None of the values in this table are measured. The formation energies of these 11 crystals that contain molybdenum come from LDA calculations carried out in SIESTA 5.4.2. Unlike the other columns, the mean atomic mass needs no calculation, since the formula alone fixes it.

```
crystal     structure  mean atomic mass (u)  formation energy (eV/atom)
V2MoSnO8         Immm                    37                     -2.3781
TiMoCN            R3m                    42                     -1.1269
TaW2MoSi8        P2/m                    72                     -0.4888
MoN            P6_3mc                    55                     -1.0897
Cu7Mo6           R-3m                    79                      0.1839
Ta2MoN3         P-6m2                    83                     -1.4912
Mo4Se5S3           Pm                    73                     -0.8633
NbMo             Imm2                    94                     -0.1057
NbMo3Se5S3         Pm                    73                     -0.9046
W3MoO12          Cmmm                    52                     -2.4454
AuMo2SbO8          P2                    53                     -1.8513
```

- If we sort the table by formation energy, Cu7Mo6 comes out on top with 0.1839 eV/atom and W3MoO12 at the bottom with -2.4454 eV/atom.
- In most cases, going to a crystal with a higher formation energy also brings a higher mean atomic mass.
- The tendency does not hold everywhere. Take TaW2MoSi8 and Ta2MoN3: TaW2MoSi8 has the higher formation energy, -0.4888 eV/atom against -1.4912 eV/atom, but its mean atomic mass of 72 u is lower than the 83 u of Ta2MoN3.
- If we split the table, the 3 crystals that contain oxygen average -2.2249 eV/atom in formation energy, and the rest average -0.7358 eV/atom.